We ran r2SCAN calculations in GPAW for 11 crystals that contain selenium and report their band gap and formation energy in the following table. The mean atomic mass is listed for reference and follows from the formula, not from any calculation.

| crystal | structure | mean atomic mass (u) | band gap (eV) | formation energy (eV/atom) |
|---|---|---|---|---|
| ZnSn2Se3 | P-3m1 | 90 | 0.000 | -0.4078 |
| Cd5HgSe3S3 | P3m1 | 91 | 0.781 | -0.6903 |
| CsHgSe | Cmcm | 137 | 0.000 | -0.5472 |
| Cd3Pb3SeS5 | P3m1 | 100 | 0.730 | -0.6248 |
| Mg3Se2S | I-4m2 | 44 | 3.489 | -1.5299 |
| CdCu2SiSe4 | Aem2 | 73 | 0.000 | -0.3667 |
| GaTlTeSe | P4mm | 120 | 0.000 | -0.1099 |
| ZrSe2 | P2_1/c | 83 | 0.650 | -1.4813 |
| Cd3Te2Se | C222 | 112 | 0.384 | -0.5188 |
| Sr4SeS3 | Pm-3m | 66 | 2.874 | -2.4462 |
| CuGeSbSe | R3m | 84 | 0.000 | -0.1340 |

In most cases, the crystal with the larger band gap has the lower formation energy. Compare Cd5HgSe3S3 and ZrSe2: Cd5HgSe3S3 has a larger band gap, 0.781 eV against 0.650 eV, and still its formation energy of -0.6903 eV/atom is higher than the -1.4813 eV/atom of ZrSe2. The 4 crystals that contain sulfur have a mean band gap of 1.968 eV, the others one of 0.148 eV.